## Defect formation energy and gap between filled and empty levels of point defects in crystals that contain oxygen

This table covers 17 point defects in crystals that contain oxygen. For each, it gives the defect formation energy and gap between filled and empty levels, calculated with r2SCAN+D3(BJ) in VASP 6.6.1.

| crystal | crystal structure | defect | defect formation energy (eV) | gap between filled and empty levels (eV) |
|---|---|---|---|---|
| BaP2H4O4 | Ccce | Ba vacancy, cell of 43 atoms | 12.1 | 0.000 |
| Hg2SO4 | P2/c | S vacancy, cell of 27 atoms | 9.1 | 0.865 |
| HfO2 | CdI2 type | O vacancy, cell of 26 atoms | 7.4 | 1.147 |
| MgSnO2 | Pm | Mg vacancy (site 1 of 3), cell of 23 atoms | 5.5 | 1.220 |
| BiClO | P4/nmm | Cl vacancy, cell of 23 atoms | 3.8 | 0.000 |
| ZnCdH4O4 | P2/m | O vacancy (3-fold site), cell of 29 atoms | 3.4 | 3.351 |
| Al2CdSnO6 | P-3m1 | O vacancy (next to 1 Al), cell of 29 atoms | 2.9 | 0.749 |
| As3H5O10 | P-1 | O vacancy (site 2 of 5), cell of 35 atoms | 2.9 | 4.319 |
| CdH2O2 | P-3m1 | H vacancy, cell of 29 atoms | 2.8 | 0.753 |
| Mg2H2O3 | P-3m1 | H vacancy, cell of 27 atoms | 2.8 | 0.650 |
| Bi2SeO5 | Aem2 | O vacancy (site 1 of 6), cell of 31 atoms | 2.6 | 1.816 |
| SnPbO3 | Cmcm | Pb-on-Sn antisite, cell of 30 atoms | 2.6 | 2.056 |
| AgNO2 | Imm2 | N vacancy, cell of 31 atoms | 1.2 | 0.569 |
| Cu2SO4 | Fddd | S-on-Cu antisite, cell of 28 atoms | 0.9 | 0.157 |
| BiC2O3 | C2/m | C vacancy, cell of 35 atoms | 0.6 | 2.131 |
| ZrO2 | CdI2 type | Li interstitial, cell of 28 atoms | -1.1 | 0.000 |
| MgSn3O4 | Pmm2 | Mg-on-Sn antisite (site 2 of 2), cell of 32 atoms | -2.2 | 0.977 |

Here, knowing the gap between filled and empty levels says little about the defect formation energy. The defects are neutral, and their energies are given for exchange of atoms with the pure elements.